This table contains calculated values of formation energy and density of states at the Fermi level for 8 crystals that contain nitrogen. The calculations used PBE and were carried out in GPAW.

\begin{tabular}{lrr}
\hline
crystal & formation energy (eV/atom) & DOS at the Fermi level (states/eV per atom) \\
\hline
VN (zinc blende) & -0.783 & 1.194 \\
Zr3HfN4 (P4/mmm) & -1.742 & 0.315 \\
HfMo3N4 (P4/mmm) & -0.455 & 0.672 \\
VN (P4/nmm) & -0.943 & 0.779 \\
VN (P-62m) & -0.962 & 0.313 \\
VN (WC type) & -1.118 & 0.136 \\
VN (NiAs type) & -1.014 & 0.551 \\
HfTiN2 (P-3m1) & -1.367 & 0.416 \\
\hline
\end{tabular}

The data show a tendency for a higher formation energy to go with a higher density of states at the Fermi level. VN (P-62m) and HfTiN2 deviate from this tendency. VN (P-62m) has the higher formation energy of the two (-0.962 eV/atom against -1.367 eV/atom), yet its density of states at the Fermi level is lower than that of HfTiN2 (0.313 states/eV per atom against 0.416 states/eV per atom).